## Calculated electron affinity, surface energy and ionisation energy of films with (110) faces that contain sulfur

Here are 12 films with (110) faces that contain sulfur with their electron affinity, surface energy and ionisation energy, all calculated with r2SCAN in GPAW.

| crystal | crystal structure | film | electron affinity (eV) | surface energy (J/m²) | ionisation energy (eV) |
|---|---|---|---|---|---|
| SrS(110) | rock salt | 4.2 Å | 1.6 | 0.78 | 4.8 |
| LaSO(110) | Cmce | 13.4 Å | 1.6 | 0.98 | 3.7 |
| Ba2S3(110) | I4_1md | 4.2 Å | 2.2 | 0.39 | 4.4 |
| Mg2SeS(110) | P4/mmm | 13.3 Å | 2.7 | 0.40 | 5.7 |
| Ga2SeS(110) | Pmn2_1 | 10.4 Å | 4.1 | 0.52 | 5.9 |
| Zn3SO2(110) | Cmc2_1 | 10.2 Å | 4.4 | 0.72 | 6.6 |
| Cd3SeS2(110) | Cmc2_1 | 18.8 Å | 4.5 | 0.38 | 6.2 |
| InAgS2(110) | I-42d | 8.4 Å | 4.5 | 0.45 | 6.1 |
| SnSeS(110) | Imma | 5.3 Å | 4.7 | 0.32 | 5.9 |
| HfSnS4(110) | Imma | 5.1 Å | 4.7 | 0.43 | 6.2 |
| SnS2(110) | I-42d | 7.8 Å | 4.8 | 0.60 | 6.8 |
| HgS(110) | zinc blende | 12.5 Å | 5.0 | 0.24 | 5.8 |

On the whole, the electron affinity rises with the ionisation energy: where the ionisation energy is higher, the electron affinity tends to be larger too. Zn3SO2(110) and HgS(110) go against this: Zn3SO2(110) has the higher ionisation energy (6.6 eV against 5.8 eV), yet its electron affinity is smaller, 4.4 eV against 5.0 eV. The ionisation energy ranges from 3.7 eV for LaSO(110) up to 6.8 eV for SnS2(110).